We use VASP 6.6.1 with TPSS to calculate the densities of states near the Fermi level of 10 crystals of four elements. The table shows the results. We first relax all structures with rev-vdW-DF2 and then carry out the calculations on them. The column for mean atomic mass needs no calculation, since the formula alone determines it.

| crystal | DOS within 0.2 eV of the Fermi level (states/eV per atom) | mean atomic mass (u) |
|---|---|---|
| CdPbTeSe (P-6m2) | 0.04 | 132 |
| GaGe2SbTe5 (P3m1) | 0.27 | 108 |
| NbWSe2S2 (P3m1) | 0.48 | 83 |
| CuPb2Cl2O2 (I4/mmm) | 0.14 | 83 |
| VSnSe3S (P3m1) | 0.55 | 73 |
| TiMnS2Br2 (Pmm2) | 0.54 | 54 |
| InCdH2N (P-6m2) | 0.33 | 49 |
| Ca2CuCl2O2 (I4/mmm) | 0.12 | 35 |
| Mg2CuCl2O2 (I4/mmm) | 0.12 | 31 |
| AlB4SbN4 (Cm) | 0.14 | 25 |

Of all the crystals here, VSnSe3S shows the highest density of states near the Fermi level, at 0.55 states/eV per atom, while CdPbTeSe shows the lowest density of states near the Fermi level, at 0.04 states/eV per atom. We find no clear connection between the density of states near the Fermi level and the mean atomic mass of these crystals. Averaged over the 3 crystals that contain sulfur, the density of states near the Fermi level is 0.52 states/eV per atom. For the remaining crystals, the mean is 0.17 states/eV per atom.